For this report I calculated the distance to the site's neighbours and density of states near the Fermi level of 16 aluminium-doped crystals with PBE, using VASP 6.6.1, and the results are collected in the table.

```
crystal     crystal structure                                                             defect  mean distance to neighbours (Å)  DOS within 0.4 eV of the Fermi level (states/eV per atom)
TaNbCo4                 F-43m                                         Al-doped, cell of 24 atoms                           2.3967                                                      1.452
ScNi2             cubic Laves                                         Al-doped, cell of 24 atoms                           2.4415                                                      0.779
MgPtO2                   R-3m                                         Al-doped, cell of 28 atoms                           1.7379                                                      0.658
VN                  NiAs type                                         Al-doped, cell of 36 atoms                           2.0444                                                      0.555
TiTaSi2                  Immm  Al-doped, +1% biaxial strain in the (010) plane, cell of 32 atoms                           2.7967                                                      0.527
NbC               zinc blende                                         Al-doped, cell of 32 atoms                           2.0511                                                      0.485
IrO2                 P4_2/mnm                                         Al-doped, cell of 24 atoms                           1.9332                                                      0.465
GaInPt           half-Heusler                                         Al-doped, cell of 24 atoms                           2.6816                                                      0.450
GeSb2Te4                 R-3m                                         Al-doped, cell of 28 atoms                           2.8771                                                      0.447
ScInCu2               Heusler                                         Al-doped, cell of 32 atoms                           2.6441                                                      0.372
Ca2ZnSi2Ge               Pmm2                                         Al-doped, cell of 24 atoms                           2.4177                                                      0.366
MgAg3                    Cmmm                                         Al-doped, cell of 32 atoms                           2.9162                                                      0.285
Ir2Si3                  P-3m1                                         Al-doped, cell of 30 atoms                           2.5671                                                      0.206
CoNi3Si8                Pm-3m                                         Al-doped, cell of 24 atoms                           2.3873                                                      0.205
Si5Pb                    P3m1                                         Al-doped, cell of 24 atoms                           2.4245                                                      0.113
CdGeN2                    R3m                                         Al-doped, cell of 28 atoms                           1.9159                                                      0.070
```

I also checked whether the density of states near the Fermi level depends on the distance to the site's neighbours, but the values in the table show no clear link. Of all the crystals in the table, Al-doped TaNbCo4 has the highest density of states near the Fermi level (1.452 states/eV per atom) and Al-doped CdGeN2 the lowest (0.070 states/eV per atom). Although the distance to the site's neighbours of Al-doped TaNbCo4 (2.3967 Å) hardly differs from that of Al-doped Ca2ZnSi2Ge (2.4177 Å), the density of states near the Fermi level is 1.452 states/eV per atom in one case and 0.366 states/eV per atom in the other.